For 7 crystals of space group R-3m, the density and mean nearest-neighbour distance were calculated in MACE 0.3.16 with MACE-MPA-0, and the table collects the results. The mean atomic mass was not a calculated result but followed from the formula.

```
crystal    mean atomic mass (u)  density (g/cm³)  mean nearest-neighbour distance (Å)
Mg2Ni3P                   42.61             5.50                                2.419
ZrCdN2                    57.91             7.25                                2.314
Zr2Hf2CN3                 74.18            10.14                                2.270
Ni4Pt                     85.97            11.72                                2.499
FeNi4Pt2                  97.25            12.64                                2.551
SnPbTe2                  145.28             7.07                                3.228
Hg2BiBr                  172.52             9.31                                3.104
```

The smallest mean nearest-neighbour distance in the table belonged to Zr2Hf2CN3 (2.270 Å), the largest to SnPbTe2 (3.228 Å). A higher mean atomic mass tended to go with a larger mean nearest-neighbour distance. Zr2Hf2CN3 and Mg2Ni3P went against this. Zr2Hf2CN3 had the higher mean atomic mass, 74.18 u against 42.61 u, but its mean nearest-neighbour distance, 2.270 Å, was smaller than the 2.419 Å of Mg2Ni3P.